### Calculated mean nearest-neighbour distance and band gap for crystals of space group Cm that contain selenium

AM05 calculations in SIESTA 5.4.2 gave the mean nearest-neighbour distance and band gap listed here for 11 crystals of space group Cm that contain selenium.

```
crystal        mean nearest-neighbour distance (Å)  band gap (eV)
Cu6SeS5                                      2.216           0.00
Ti2Tl2AsPSe10                                2.455           0.72
Mg3Hg3SeS5                                   2.502           0.84
Cu6Te5Se                                     2.521           0.00
Mg3Zn3Te2Se4                                 2.524           1.72
MgCd4HgSeS5                                  2.524           1.17
MgCd4HgSe3S3                                 2.553           0.91
Mg3Hg3Se5S                                   2.566           0.51
MgCd4HgSe6                                   2.636           0.70
ZnCdHg3Te4Se                                 2.707           0.00
Cd4Te3Se                                     2.727           0.62
```

The mean nearest-neighbour distance ranges from 2.216 Å for Cu6SeS5 to 2.727 Å for Cd4Te3Se. Across these crystals, mean nearest-neighbour distance and band gap do not follow each other in any clear way.